Calculations with r2SCAN+rVV10 in VASP 6.6.1 gave the densities of states near the Fermi level of 9 crystals that contain germanium. The table shows the results. The crystal structures had been relaxed with rev-vdW-DF2 before these calculations. The mean atomic mass is not a calculated result. It follows from the formula.

```
crystal	structure	mean atomic mass (u)	DOS within 0.2 eV of the Fermi level (states/eV per atom)
MnGeSeS	Pmn2_1	59.6	0.033
Ge3C2	Imm2	48.4	0.145
Si4Ge2SnC3	R3m	41.2	0.146
Si3Ge2PbC2	R3m	57.6	0.168
Si3Ge2SnC2	R3m	46.5	0.218
CuGeO2	P4/nmm	42.0	0.256
Cu2GeSnO4	Cm	47.8	0.278
Ni3GeO4	Cm	39.1	0.295
Cu3GeO4	Cm	40.9	0.477
```

The density of states near the Fermi level ranges from 0.033 states/eV per atom for MnGeSeS to 0.477 states/eV per atom for Cu3GeO4. Crystals with a higher density of states near the Fermi level mostly have a lower mean atomic mass. An exception is Cu2GeSnO4. Its density of states near the Fermi level of 0.278 states/eV per atom is higher than the 0.146 states/eV per atom of Si4Ge2SnC3. Its mean atomic mass of 47.8 u is higher than the 41.2 u of Si4Ge2SnC3. The mean density of states near the Fermi level is 0.327 states/eV per atom for the 4 crystals that contain oxygen. It is 0.142 states/eV per atom for the remaining ones.